The transverse speed of sound, elastic constant C33, Poisson's ratio and elastic constant C13 of 10 crystals of space group P4/mmm were obtained from SevenNet-l3i5 calculations run in SevenNet, and the results are tabulated here.

```
crystal    transverse speed of sound (km/s)  C33 (GPa)  Poisson's ratio  C13 (GPa)
Ba2ScTaO6                              3.58      220.1             0.24       76.7
RbKNb2O6                               4.59      370.2             0.25       73.4
ZrSnPb2O6                              2.99      266.1             0.29       86.9
Rb2Hf2O5                               2.53      109.9             0.29       42.6
TaRuPb2O6                              2.59      293.1             0.32      102.6
Co2Ni5Pt                               2.96      332.9             0.33      210.5
ZrHfGe2O6                              3.12      316.0             0.34       81.8
Al4CuAg                                2.49       94.2             0.36       71.4
NbNi2Rh                                2.50      270.9             0.38      192.6
NaCuF2                                 1.82      101.4             0.40       49.7
```

In most cases, a higher elastic constant C33 went with a higher transverse speed of sound. One counterexample was TaRuPb2O6, whose elastic constant C33 of 293.1 GPa was higher than that of Ba2ScTaO6, at 220.1 GPa. Its transverse speed of sound, 2.59 km/s, was nevertheless lower than the 3.58 km/s found for Ba2ScTaO6. The calculated elastic constant C33 was highest for RbKNb2O6 (370.2 GPa) and lowest for Al4CuAg (94.2 GPa).